This table gives calculated values of formation energy, volume per atom and density for 11 crystals that contain lead. The calculations were done with MACE-MPA-0 in MACE 0.3.16. Only the mean atomic mass column was not calculated in this way: it is taken from the formula.

```
crystal            structure  formation energy (eV/atom)  volume per atom (Å³)  mean atomic mass (u)  density (g/cm³)
SnPb7                   Pmm2                       0.268                41.670                 196.1              7.8
Sn4Pb                  I-4m2                       0.075                37.138                 136.4              6.1
Cd3Pb             Cu3Au type                       0.051                25.581                 136.1              8.8
SnPb4S5                 C2/m                      −0.513                26.797                 110.8              6.9
Si2Ge3Pb2C              Pmm2                       0.348                22.758                  87.6              6.4
Sn3Pb2C5                  C2                       1.018                17.090                  83.1              8.1
ZrHf2Pb3O9                Cm                      −2.687                14.883                  80.9              9.0
Nb2Sn2Pb4O13            Imm2                      −1.966                14.950                  69.5              7.7
ScPb2SbO6              Fm-3m                      −2.007                13.781                  67.7              8.2
CaZr8Pb7O24            Pm-3m                      −2.625                14.833                  65.1              7.3
Ba2Sr2Zr2SnPbO12       P-4m2                      −2.715                15.152                  57.5              6.3
```

As a rule, crystals with a larger volume per atom also have a higher mean atomic mass, though there are exceptions. Compared with ZrHf2Pb3O9, Ba2Sr2Zr2SnPbO12 has the larger volume per atom (15.152 Å³ against 14.883 Å³), yet its mean atomic mass of 57.5 u is lower than the 80.9 u of ZrHf2Pb3O9. Averaged over the 5 crystals that contain oxygen, the volume per atom is 14.720 Å³, compared with 28.506 Å³ for the remaining crystals. The largest volume per atom in this table is that of SnPb7, 41.670 Å³, while the smallest is that of ScPb2SbO6, 13.781 Å³.